The following table gives work function, density of states near the Fermi level and net spin moment per atom for 7 films that contain nickel. The values were obtained from vdW-DF-cx calculations performed with SIESTA. Prior to these calculations, all structures were relaxed using PBE.

```
crystal       crystal structure    film  work function (eV)  DOS within 0.2 eV of the Fermi level (states/eV per atom)  net moment per atom (μB)
Fe3Ni2(001)                Immm  13.3 Å                 3.9                                                      0.936                       1.8
Ni2Pd(11-20)              P-3m1   5.3 Å                 4.4                                                      2.000                       0.6
FeNi(11-20)             WC type   8.8 Å                 4.0                                                      1.027                       1.7
NiPt(11-20)             WC type   6.8 Å                 4.9                                                      1.727                       0.5
Ni3Pt2(001)                C2/m   4.2 Å                 4.6                                                      1.877                       0.7
CoNiPt(010)                Imm2   7.3 Å                 4.8                                                      1.442                       1.0
NiPd(100)                  Pmmn   6.7 Å                 4.3                                                      1.864                       0.5
```

In general, the density of states near the Fermi level is lower where the net spin moment per atom is larger, although the trend is not strict. The tendency does not hold for Ni3Pt2(001) compared with NiPt(11-20). Although the net spin moment per atom of Ni3Pt2(001) is larger, 0.7 μB as opposed to 0.5 μB, its density of states near the Fermi level of 1.877 states/eV per atom is higher than the 1.727 states/eV per atom of NiPt(11-20).